Calculations with PBE in the unnamed code gave the refractive index and estimated Vickers hardness shown below for 17 crystals that contain aluminium.

| crystal | structure | long-wavelength refractive index | estimated Vickers hardness (GPa) |
|---|---|---|---|
| AlGa4P5 | I-4m2 | 3.171 | 7.6 |
| Al2GaB3P6 | Cm | 3.154 | 11.1 |
| Al3As2P | Imm2 | 3.001 | 6.4 |
| Al3As2P | I-4m2 | 2.999 | 6.4 |
| Al3As2P | P3m1 | 2.998 | 6.4 |
| Al2AsP | C2 | 2.964 | 6.5 |
| Al2AsP | R3m | 2.960 | 6.5 |
| Al5As2P3 | R3m | 2.938 | 6.6 |
| Al3AsP2 | P3m1 | 2.922 | 6.7 |
| Al3GaIn2N6 | P1 | 2.412 | 13.9 |
| AlGa5N6 | Cm | 2.389 | 16.1 |
| Ga3AlN4 | Pm | 2.358 | 16.3 |
| GaAlN2 | P3m1 | 2.282 | 16.8 |
| GaAlN2 | Cm | 2.278 | 16.8 |
| AlBN2 | P3m1 | 2.192 | 21.6 |
| Al5GaN6 | P31m | 2.181 | 17.7 |
| AlN | wurtzite | 2.133 | 18.2 |

The refractive index is highest for AlGa4P5, at 3.171, and lowest for AlN, at 2.133. As a rule, the refractive index is lower for the crystals whose estimated Vickers hardness is higher. Al2GaB3P6 departs from the tendency relative to Al2AsP (R3m): a higher estimated Vickers hardness (11.1 GPa against 6.5 GPa) with a higher refractive index (3.154 against 2.960).